### Crystals of space group C2/m compared by density and volume per atom

This table collects 14 crystals of space group C2/m together with their density and volume per atom. The values come from calculations with MACE-MPA-0+D3(BJ), run in MACE 0.3.16. One column is different from the rest: the mean atomic mass follows from the formula and is not a calculated result.

```json
[
  {"crystal": "Sc4AlGaN6", "mean atomic mass (u)": 30.05, "density (g/cm³)": 4.79, "volume per atom (Å³)": 10.4},
  {"crystal": "SiSn3O8", "mean atomic mass (u)": 42.68, "density (g/cm³)": 6.38, "volume per atom (Å³)": 11.1},
  {"crystal": "Sc4InN5", "mean atomic mass (u)": 36.47, "density (g/cm³)": 5.30, "volume per atom (Å³)": 11.4},
  {"crystal": "GeSn3O8", "mean atomic mass (u)": 46.40, "density (g/cm³)": 6.63, "volume per atom (Å³)": 11.6},
  {"crystal": "ScAl2Ag3O6", "mean atomic mass (u)": 43.21, "density (g/cm³)": 5.95, "volume per atom (Å³)": 12.1},
  {"crystal": "BaMoP2O8", "mean atomic mass (u)": 35.27, "density (g/cm³)": 4.06, "volume per atom (Å³)": 14.4},
  {"crystal": "In2CuAuO4", "mean atomic mass (u)": 69.27, "density (g/cm³)": 7.88, "volume per atom (Å³)": 14.6},
  {"crystal": "WMoS4", "mean atomic mass (u)": 68.01, "density (g/cm³)": 6.28, "volume per atom (Å³)": 18.0},
  {"crystal": "Sc2S3", "mean atomic mass (u)": 37.22, "density (g/cm³)": 3.01, "volume per atom (Å³)": 20.5},
  {"crystal": "WMoSe4", "mean atomic mass (u)": 99.28, "density (g/cm³)": 8.00, "volume per atom (Å³)": 20.6},
  {"crystal": "Ga2S5", "mean atomic mass (u)": 42.82, "density (g/cm³)": 3.30, "volume per atom (Å³)": 21.6},
  {"crystal": "ZnCdCl4", "mean atomic mass (u)": 53.27, "density (g/cm³)": 3.85, "volume per atom (Å³)": 23.0},
  {"crystal": "InSe", "mean atomic mass (u)": 96.90, "density (g/cm³)": 6.10, "volume per atom (Å³)": 26.4},
  {"crystal": "Bi4AsTe4Cl", "mean atomic mass (u)": 145.67, "density (g/cm³)": 7.64, "volume per atom (Å³)": 31.7}
]
```

Of all the crystals in the table, Bi4AsTe4Cl has the largest volume per atom, 31.7 Å³, and Sc4AlGaN6 has the smallest, 10.4 Å³. As a general tendency, the volume per atom is larger where the mean atomic mass is higher. Here is one case that does not fit: the mean atomic mass is 46.40 u for GeSn3O8 and 37.22 u for Sc2S3, while the volume per atom is 11.6 Å³ for GeSn3O8 and 20.5 Å³ for Sc2S3, so GeSn3O8 has the smaller volume per atom of the two. SiSn3O8 and Ga2S5 have nearly the same mean atomic mass (42.68 u and 42.82 u), but clearly different values of the volume per atom: 11.1 Å³ and 21.6 Å³. The 5 crystals that contain oxygen have a mean volume per atom of 12.8 Å³. For the others, the mean is 20.4 Å³. These results don't tell us which crystals can be made in practice. Some of the crystals here exist only on paper.